Crystals of space group C2/m: calculated formation energy and volume per atom

I ran PET-MAD-S 1.6 calculations in UPET 0.3.1 for 7 crystals of space group C2/m and collected their formation energy and volume per atom in the table below. Mean atomic mass is fixed by the formula, so it is not a result of these calculations.

```
crystal	formation energy (eV/atom)	mean atomic mass (u)	volume per atom (Å³)
Rh3Te4	-0.44	117.0	22.41
Ta3WC4	-0.49	96.8	10.89
K4AgAuP2	-0.54	65.4	27.82
Mg2CdC3N6	-0.56	23.4	11.63
HfTi2C3	-1.05	51.7	10.99
Zr2CN	-1.58	52.1	12.61
NaLi5Br2Cl4	-1.99	29.9	19.00
```

Sorting the table by mean atomic mass puts most crystals in a similar order by formation energy, so a higher mean atomic mass usually means a higher formation energy. One exception is Zr2CN: its mean atomic mass is higher than that of Mg2CdC3N6 (52.1 u against 23.4 u), yet its formation energy is lower (-1.58 eV/atom against -0.56 eV/atom). No crystal in the table exceeds Rh3Te4 in formation energy (-0.44 eV/atom), and none falls below NaLi5Br2Cl4 (-1.99 eV/atom).